**Films with (0001) faces that contain phosphorus, computed electron affinity and surface energy**

The table below lists the electron affinity and surface energy of 6 films with (0001) faces that contain phosphorus, calculated with PBE in VASP.

```
crystal        crystal structure    film  electron affinity (eV)  surface energy (J/m²)
B6P(0001)                   R-3m   7.9 Å                     4.3                   2.80
SrCd2P2(0001)              P-3m1  22.0 Å                     3.5                   0.42
GaP(0001)                   R-3m   6.4 Å                     3.2                   0.75
Na3P(0001)              P6_3/mmc  13.2 Å                     2.2                   0.32
Li2AgP(0001)            P6_3/mmc   3.8 Å                     1.9                   0.46
K3P(0001)               P6_3/mmc  10.1 Å                     1.8                   0.21
```

A larger electron affinity generally goes together with a higher surface energy in this table. SrCd2P2(0001) and GaP(0001) run against this tendency. SrCd2P2(0001) has the larger electron affinity of the two (3.5 eV against 3.2 eV), yet its surface energy is lower (0.42 J/m² against 0.75 J/m²). B6P(0001) shows the largest electron affinity, 4.3 eV, whereas K3P(0001) shows the smallest, 1.8 eV.